For 12 crystals of space group Cm that contain oxygen, the electronic permittivity, transverse speed of sound and mean nearest-neighbour distance were calculated with PBEsol, using the unnamed plane-wave code. The results are given in the table below. Calculations of this kind do not show whether all of these crystals can be made, and some of them exist only on paper.

| crystal | electronic relative permittivity | transverse speed of sound (km/s) | mean nearest-neighbour distance (Å) |
|---|---|---|---|
| NbAl2SbO8 | 4.0 | 4.03 | 1.859 |
| ScAlO3 | 4.1 | 3.86 | 1.891 |
| Sc2NbSbO8 | 4.4 | 3.43 | 1.942 |
| NbGa2SbO8 | 4.4 | 3.32 | 1.898 |
| TaNbGa2O8 | 4.4 | 3.28 | 1.887 |
| ZrHfGe2O8 | 4.1 | 3.15 | 1.866 |
| In2SiGeO7 | 3.7 | 3.08 | 1.762 |
| ScAl2InO6 | 4.1 | 2.95 | 1.920 |
| LuY3O6 | 4.5 | 2.67 | 2.233 |
| NbIn2SbO8 | 4.4 | 2.53 | 1.959 |
| LuY2ScO6 | 4.3 | 2.42 | 2.124 |
| La4C4SO3 | 5.2 | 1.67 | 2.012 |

The mean nearest-neighbour distance and the transverse speed of sound mostly move in opposite directions. A crystal with a larger mean nearest-neighbour distance usually has a lower transverse speed of sound. Comparing ScAlO3 with In2SiGeO7 shows an exception. The mean nearest-neighbour distance of ScAlO3 is larger (1.891 Å against 1.762 Å), while its transverse speed of sound is higher (3.86 km/s against 3.08 km/s). Splitting the table by whether the crystals contain aluminium gives 3 crystals with a mean transverse speed of sound of 3.61 km/s, and a mean of 2.84 km/s for the rest.